Crystals that contain zinc: electronic permittivity, volume per atom and static permittivity

None of the values in this table are measured. The electronic permittivity, volume per atom and static permittivity of these 10 crystals that contain zinc come from PBEsol calculations carried out in VASP.

| crystal | electronic relative permittivity | volume per atom (Å³) | static relative permittivity |
|---|---|---|---|
| Zn2GeO4 (spinel) | 4.6 | 10.4 | 12.5 |
| Zn3SiGe2C3S3 (P31m) | 8.2 | 14.6 | 11.4 |
| ZnAlAsSe (R3m) | 8.5 | 22.6 | 11.0 |
| Mg2ZnC3N6 (C2/m) | 3.9 | 10.7 | 10.9 |
| CsZnBr3 (P6_3/mmc) | 3.6 | 30.8 | 10.6 |
| Zn3CdSeS3 (Pm) | 6.4 | 21.3 | 9.4 |
| CaZn2SeS2 (Imm2) | 5.7 | 23.2 | 9.3 |
| MgZn2O3 (Imm2) | 4.2 | 11.8 | 8.2 |
| Mg2ZnCdO4 (Amm2) | 3.9 | 13.5 | 7.5 |
| MgZnO2 (Fmm2) | 3.8 | 11.9 | 7.5 |

Of all the crystals listed, CsZnBr3 has the largest volume per atom (30.8 Å³) and Zn2GeO4 the smallest (10.4 Å³). In this table there is no clear relation between electronic permittivity and volume per atom. The 4 crystals that contain oxygen have a mean volume per atom of 11.9 Å³. For the others the mean is 20.5 Å³.